# Minimum direct gaps of crystals of space group Pnma that contain oxygen

We calculated the minimum direct gaps of 7 crystals of space group Pnma that contain oxygen with LDA, using Quantum ESPRESSO 7.5. The results are listed below. The crystal structures were relaxed with PBE before these calculations. The column for mean atomic mass comes from the formula, not from the calculations.

| crystal | minimum direct gap (eV) | mean atomic mass (u) |
|---|---|---|
| LaInO3 | 2.6 | 60.3 |
| LaYO3 | 4.5 | 55.2 |
| ZrO2 | 4.0 | 41.1 |
| YAlO3 | 5.7 | 32.8 |
| SrCO3 | 4.3 | 29.5 |
| MnO2 | 0.4 | 29.0 |
| CaCO3 | 4.6 | 20.0 |

Sorting the rows by mean atomic mass leaves the minimum direct gap without any recognisable pattern.